Calculations with r2SCAN+D3(BJ) in VASP 6.6.1 were carried out for 9 single layers, and the resulting energy above the bulk and minimum direct gap are collected below.

<table>
<tr><th>crystal</th><th>energy above the bulk (J/m²)</th><th>minimum direct gap (eV)</th></tr>
<tr><td>MgCd2Cl6</td><td>0.19</td><td>4.949</td></tr>
<tr><td>Ga4In2Se3S3</td><td>0.26</td><td>2.472</td></tr>
<tr><td>W3Se2S4</td><td>0.46</td><td>1.885</td></tr>
<tr><td>ScSbTe2Se</td><td>0.36</td><td>1.345</td></tr>
<tr><td>ZrSeS2</td><td>0.34</td><td>1.248</td></tr>
<tr><td>ZrSn2Se3S3</td><td>0.29</td><td>1.196</td></tr>
<tr><td>In2BiSbTe6</td><td>0.32</td><td>0.922</td></tr>
<tr><td>La2GeBr2</td><td>0.20</td><td>0.715</td></tr>
<tr><td>GeSnSe4</td><td>0.31</td><td>0.692</td></tr>
</table>

No consistent tendency linking the minimum direct gap to the energy above the bulk is observed in the table. The minimum direct gap is largest for MgCd2Cl6, with 4.949 eV, and smallest for GeSnSe4, with 0.692 eV.